Films that contain aluminium and their electron affinity, ionisation energy, mean nearest-neighbour distance and minimum direct gap

The table lists the electron affinity, ionisation energy, mean nearest-neighbour distance and minimum direct gap of 9 films that contain aluminium. All values were calculated with PBE in Quantum ESPRESSO 7.5.

| crystal | crystal structure | film | electron affinity (eV) | ionisation energy (eV) | mean nearest-neighbour distance (Å) | minimum direct gap (eV) |
|---|---|---|---|---|---|---|
| KAlF4(100) | – | 7 Å, F at the surface | 2.7 | 9.07 | 1.8711 | 6.4 |
| AlGaO3(100) | C2/m | 15.7 Å | 4.2 | 6.89 | 1.8460 | 2.7 |
| AlP(10-10) | wurtzite | 10.1 Å | 3.9 | 5.69 | 2.3349 | 2.0 |
| AlIn2AsP2(11-20) | P3m1 | 8.3 Å | 3.9 | 5.32 | 2.4743 | 1.4 |
| LiAlO2(11-20) | R-3m | 4.2 Å | 2.8 | 5.26 | 1.8660 | 2.5 |
| AlGa2As2P(100) | Imm2 | 8.0 Å | 4.0 | 5.21 | 2.3972 | 1.3 |
| AlInSbAs(11-20) | R3m | 6.6 Å | 4.6 | 4.96 | 2.5700 | 0.6 |
| AlBAs2(11-20) | R3m | 9.3 Å | 4.5 | 4.92 | 2.1677 | 0.9 |
| Sc2AlN3(10-10) | P-3m1 | 13.4 Å | 3.0 | 3.91 | 2.0578 | 1.0 |

- No crystal in the table has an ionisation energy above that of KAlF4(100), which is 9.07 eV. No crystal has one below that of Sc2AlN3(10-10), which is 3.91 eV.
- Crystals with a larger minimum direct gap mostly have a higher ionisation energy as well.
- Compare Sc2AlN3(10-10) with AlInSbAs(11-20). Sc2AlN3(10-10) has a minimum direct gap of 1.0 eV, AlInSbAs(11-20) one of 0.6 eV. Still, Sc2AlN3(10-10) has a lower ionisation energy, with 3.91 eV against 4.96 eV.